# A comparison of transverse speed of sound, Poisson's ratio and minimum direct gap across crystals of two elements

Using WC in SIESTA, I worked out the transverse speed of sound, Poisson's ratio and minimum direct gap for 9 crystals of two elements, and these calculated values make up the table below.

\begin{tabular}{lrrrr}
\hline
crystal & structure & transverse speed of sound (km/s) & Poisson's ratio & minimum direct gap (eV) \\
\hline
Cu2O & Pn-3m & 0.58 & 0.4921 & 0.505 \\
ZnO & P4\_2/mnm & 2.56 & 0.3788 & 0.936 \\
CdSe & zinc blende & 1.62 & 0.3764 & 0.598 \\
HfO2 & P4\_2/mnm & 3.37 & 0.3005 & 3.817 \\
CsBr & rock salt & 1.31 & 0.2949 & 4.596 \\
Li2S & P6\_3/mmc & 3.63 & 0.2770 & 3.317 \\
SrSe2 & I4/mcm & 2.28 & 0.2689 & 1.360 \\
AlF3 & ReO3 type & 5.28 & 0.2335 & 8.290 \\
SiGe & P-6m2 & 3.71 & 0.2254 & 0.502 \\
\hline
\end{tabular}

- AlF3 comes out with the highest transverse speed of sound in the table, 5.28 km/s, whilst Cu2O has the lowest transverse speed of sound, 0.58 km/s.
- Broadly speaking, the transverse speed of sound falls as the Poisson's ratio rises, though there are some exceptions.
- ZnO and CsBr are a case where the tendency fails, since ZnO has the higher Poisson's ratio (0.3788 compared with 0.2949) but a transverse speed of sound that is higher (2.56 km/s compared with 1.31 km/s).
- Likewise, HfO2 has a higher Poisson's ratio than SrSe2 (0.3005 and 0.2689 respectively), but the transverse speed of sound of HfO2 is higher, with 3.37 km/s against 2.28 km/s.
- With nearly equal Poisson's ratio, 0.3005 for HfO2 and 0.2949 for CsBr, the two crystals still have a clearly different transverse speed of sound, 3.37 km/s and 1.31 km/s.